For 8 films with (110) faces, ionisation energy, electron affinity and band gap were calculated with HSE06@PBE in GPAW. The table sums up what came out. Before these calculations, the structures were relaxed with a different method, PBEsol.

```
crystal       crystal structure                     film  ionisation energy (eV)  electron affinity (eV)  band gap (eV)
KF(110)               rock salt                    9.4 Å                     7.4                     0.8            6.6
Cs2PtH6(110)              Fm-3m                   12.5 Å                     5.9                     1.2            4.7
NaI(110)                      –  11 Å, Na at the surface                     6.2                     2.1            4.1
MgSiP2(110)               I-42d                    4.1 Å                     6.0                     4.0            2.0
Ca3BN3(110)              P4/mmm                   12.5 Å                     3.4                     1.7            1.7
ZnSnP2(110)               I-42d                    7.9 Å                     5.6                     4.3            1.3
MgCdS2(110)              P4/mmm                   15.9 Å                     5.4                     4.3            1.1
HfC(110)            zinc blende                    7.1 Å                     3.7                     2.7            1.0
```

Sorting by band gap mostly sorts by electron affinity in reverse: crystals with a larger band gap generally show a smaller electron affinity. The trend breaks for ZnSnP2(110) and HfC(110). With 1.3 eV against 1.0 eV, the band gap of ZnSnP2(110) is larger, while its electron affinity of 4.3 eV is larger than the 2.7 eV of HfC(110).